Ionisation energy, electron affinity and band gap of films that contain oxygen

The table below lists the ionisation energy, electron affinity and band gap of 7 films that contain oxygen, calculated with N12-SX in VASP 6.6.1. The atomic positions and cell shapes had already been relaxed with HSE06, not with the method used for these calculations.

```
crystal	crystal structure	film	ionisation energy (eV)	electron affinity (eV)	band gap (eV)
Mg4VO5(001)	I4/m	6.4 Å	2.6	1.2	1.3
RbReO4(001)	I4_1/a	13.0 Å	8.7	2.7	6.0
Sc6TeO12(10-11)	R-3	11.8 Å	7.1	2.4	4.8
LaZnPO(100)	P4/nmm	12.0 Å	4.0	2.1	1.9
MgVO3(110)	Cmcm	18.6 Å	5.4	2.1	3.3
LaTaO4(110)	Cmc2_1	11.4 Å	6.6	1.1	5.5
AlCuO2(10-10)	P6_3/mmc	12.3 Å	5.2	2.3	2.9
```

The largest band gap in the table, 6.0 eV, is found for RbReO4(001). At the other end, Mg4VO5(001) has the smallest band gap, 1.3 eV. Crystals with a higher ionisation energy tend to have a larger band gap as well, though not without exceptions. Sc6TeO12(10-11) goes against the trend when set beside LaTaO4(110). Its ionisation energy is higher, 7.1 eV against 6.6 eV, while its band gap is smaller, 4.8 eV against 5.5 eV.